### Calculated density of states near the Fermi level, density and volume per atom of crystals of two elements

This table collects the calculated density of states near the Fermi level, density and volume per atom of 16 crystals of two elements. Quantum ESPRESSO 7.5 serves for all calculations, which use LDA.

```
crystal,structure,DOS within 0.2 eV of the Fermi level (states/eV per atom),density (g/cm³),volume per atom (Å³)
CoSe2,Pnnm,0.822,7.50,16.02
TiH,P4_2/mmc,0.590,4.31,9.42
CaZn5,P6/mmm,0.330,6.41,15.84
NbSi,Cmcm,0.547,6.77,14.85
Cr3Sn,Pm-3n,0.891,8.83,12.91
Au3Sn,P-6m2,0.313,16.10,18.30
SiC,NiAs type,0.112,4.08,8.17
SnP,zinc blende,0.997,4.46,27.87
V2W,I4/mmm,1.096,11.77,13.44
NbC,WC type,0.794,7.81,11.15
V7Rh,Im-3m,1.118,7.61,12.53
Cr3Si,Pm-3n,0.664,7.03,10.87
Zr3Pt,P6_3/mmc,1.043,10.18,19.12
ScAu2,I4/mmm,0.346,14.05,17.29
VW,Fd-3m,0.822,13.93,14.00
Cu4Au,R-3m,0.299,12.14,12.34
```

With 1.118 states/eV per atom, V7Rh reaches the highest density of states near the Fermi level of the set. SiC marks the other end with 0.112 states/eV per atom. Across the table, the density of states near the Fermi level gives no clear indication of the volume per atom. The 3 crystals that contain gold have a mean density of states near the Fermi level of 0.319 states/eV per atom, and the remaining ones a mean density of states near the Fermi level of 0.756 states/eV per atom.